For 12 crystals of space group I4/mmm, the transverse speed of sound and elastic constant C12 were computed with PET-OMat-S using UPET, and the results are given in the table.

```
crystal,transverse speed of sound (km/s),C12 (GPa)
NiMo2,2.2,225.95
NbW8,2.7,182.22
TiW2,2.0,157.18
CoNi4Si10,3.0,98.55
CoCu8,2.4,76.17
Sc2InN3,4.6,66.96
GdFe2Ge2,2.5,57.41
Al2GaN3,5.7,40.02
Fe3Pd2,2.2,36.79
BaCu2S2,2.4,34.52
SrLaBi,1.7,13.29
Mn2Ni,2.6,11.84
```

Among these crystals, NiMo2 shows the highest elastic constant C12 (225.95 GPa), while Mn2Ni shows the lowest (11.84 GPa). Within this set, the elastic constant C12 does not follow the transverse speed of sound in any recognizable way.